Calculated values of work function and density of states near the Fermi level follow for 15 films with (001) faces. Method: PBE. Program: VASP 6.6.1. The input structures had already been relaxed using PBEsol.

| crystal | crystal structure | film | work function (eV) | DOS within 0.2 eV of the Fermi level (states/eV per atom) |
|---|---|---|---|---|
| ZrGe(001) | rock salt | 10.8 Å | 4.29 | 0.23 |
| Cu(001) | fcc | 8.9 Å | 4.51 | 0.28 |
| PdSi(001) | Pnma | 18.3 Å | 4.58 | 0.34 |
| ZrSi(001) | Cmcm | 13.1 Å | 3.54 | 0.35 |
| Cu2AgSn(001) | Cmcm | 11.0 Å | 4.41 | 0.35 |
| NbAl12(001) | Im-3 | 11.4 Å | 4.12 | 0.43 |
| InTe(001) | rock salt | 15.4 Å | 4.30 | 0.44 |
| SnC(001) | Pnnm | 5.3 Å | 4.35 | 0.49 |
| NiGe(001) | Pnma | 5.7 Å | 4.30 | 0.55 |
| WGe2(001) | I4/mmm | 8.2 Å | 4.54 | 0.63 |
| TiSiGe(001) | C2/c | 10.8 Å | 3.92 | 0.66 |
| FeCo(001) | – | 8 Å, Fe at the surface | 4.87 | 0.81 |
| IrO2(001) | rutile | 7.9 Å | 4.96 | 0.85 |
| Nb(001) | bcc | 14.7 Å | 3.61 | 1.16 |
| Co3Ni(001) | – | 14 Å, Ni at the surface | 4.79 | 1.21 |

There is no clear trend between the density of states near the Fermi level and the work function here.